**Films with (110) faces: band gap and ionisation energy**

The table lists the band gap and ionisation energy of 9 films with (110) faces, calculated with RPBE in GPAW. The calculations used structures that had previously been relaxed with PBE.

| crystal | crystal structure | film | band gap (eV) | ionisation energy (eV) |
|---|---|---|---|---|
| Si(110) | Ia-3 | 9.4 Å, H-capped | 0.549 | 4.472 |
| SiGeO4(110) | C222_1 | 15.2 Å | 4.240 | 7.846 |
| BN(110) | zinc blende | 9.0 Å | 2.352 | 6.518 |
| SnPbTe2(110) | P4/mmm | 9.7 Å | 0.365 | 4.060 |
| SiC(110) | zinc blende | 6.2 Å, H-capped | 2.576 | 5.015 |
| SiSn(110) | zinc blende | 4.3 Å, H-capped | 2.075 | 4.876 |
| ZrTiO4(110) | Pmc2_1 | 7.2 Å | 3.313 | 7.303 |
| AlAs(110) | zinc blende | 22.3 Å | 1.045 | 5.115 |
| ZrSnSe4(110) | Imma | 10.9 Å | 0.601 | 5.668 |

There is a tendency for the ionisation energy to be higher where the band gap is larger. SiC(110) and ZrSnSe4(110) run against this tendency. SiC(110) has the larger band gap of the two (2.576 eV against 0.601 eV), yet its ionisation energy is lower (5.015 eV against 5.668 eV).